### Fermi velocity, maximum atomic spin moment and volume per atom for a set of crystals of three elements

For 6 crystals of three elements, the table gives the Fermi velocity, maximum atomic spin moment and volume per atom. These are calculated values, obtained with PW91 in VASP.

```
crystal           mean Fermi velocity (×10⁵ m/s)  max. spin moment of an atom (μB)  volume per atom (Å³)
SrFeO2 (P4/mmm)                              1.5                             3.557                  14.0
Co2AgRh (P3m1)                               3.7                             1.793                  13.6
NbAlCo2 (P4/mmm)                             2.5                             0.742                  13.2
FeNiPt (P3m1)                                3.8                             2.804                  13.2
VCo2Si (Heusler)                             1.8                             0.970                  11.4
VMn2Si (Heusler)                             2.4                             0.558                  11.4
```

Crystals with a larger volume per atom tend to have a larger maximum atomic spin moment as well, though the trend has exceptions. Compare Co2AgRh with FeNiPt. The volume per atom is 13.6 Å³ for Co2AgRh and 13.2 Å³ for FeNiPt, so Co2AgRh has the larger volume per atom. Even so, its maximum atomic spin moment is smaller: 1.793 μB against 2.804 μB.